The surface energy and mean nearest-neighbour distance in this table came from SevenNet-l3i5 calculations run in SevenNet 0.13.0, one for each of the 11 films that contain selenium.

| crystal | crystal structure | film | surface energy (J/m²) | mean nearest-neighbour distance (Å) |
|---|---|---|---|---|
| Sc2GeTe3Se(100) | Imm2 | 14.5 Å | 0.148 | 2.741 |
| Zn2Cd2Te3Se(11-20) | R3m | 4.4 Å | 0.158 | 2.610 |
| BaSe(001) | rock salt | 6.6 Å | 0.243 | 3.209 |
| Cd3TeSeS(100) | Imm2 | 6.6 Å | 0.271 | 2.619 |
| Sn2TeSe(11-20) | R-3m | 10.8 Å | 0.308 | 2.938 |
| GeSnSe2(11-20) | R3m | 6.2 Å | 0.368 | 2.567 |
| NiAsSe(001) | P2_13 | 5.9 Å | 0.427 | 2.361 |
| Mg2SeS(11-20) | P3m1 | 6.2 Å | 0.530 | 2.450 |
| FeSe2(010) | Pnnm | 11.6 Å | 0.876 | 2.339 |
| FeAsSe(010) | P2_1/c | 8.7 Å | 0.904 | 2.319 |
| Ni6SiSe2(100) | I4mm | 5.3 Å | 1.086 | 2.338 |

Crystals whose surface energy was higher usually had a mean nearest-neighbour distance that was smaller, with some exceptions. Take Sn2TeSe(11-20) and Zn2Cd2Te3Se(11-20). Sn2TeSe(11-20) had a higher surface energy (0.308 J/m² vs. 0.158 J/m²) but a larger mean nearest-neighbour distance (2.938 Å vs. 2.610 Å), which went against the trend. Likewise, when we put BaSe(001) next to Sc2GeTe3Se(100), BaSe(001) had the higher surface energy at 0.243 J/m² compared with 0.148 J/m², but for mean nearest-neighbour distance it was the other way round from what the trend suggested, with 3.209 Å for BaSe(001) being larger than 2.741 Å for Sc2GeTe3Se(100).